## Table of volume per atom and density for crystals of space group P4_32_12

Listed here are volume per atom and density for 6 crystals of space group P4_32_12. The values were obtained from calculations with PBE in VASP. No calculation is involved in the mean atomic mass, which is fixed by the formula.

```
crystal  volume per atom (Å³)  density (g/cm³)  mean atomic mass (u)
In                       30.9            6.170                114.82
Ge                       21.6            5.591                 72.63
BAs                      16.8            4.242                 42.87
GaP                      20.5            4.072                 50.35
SiO2                     15.3            2.168                 20.03
BeS                      16.9            2.017                 20.54
```

Of the listed crystals, In has the highest density, at 6.170 g/cm³, and BeS the lowest, at 2.017 g/cm³. Crystals with a higher density mostly have a higher mean atomic mass as well.

One exception is given by BAs and GaP, with values of density of 4.242 g/cm³ and 4.072 g/cm³ and values of mean atomic mass of 42.87 u and 50.35 u. Here the crystal with the higher density, BAs, has the lower mean atomic mass. Although its atoms are heavier on average than those of BAs, GaP is the less dense crystal. Each atom takes up more room (20.5 Å³ against 16.8 Å³), and density is the mean atomic mass divided by the volume per atom.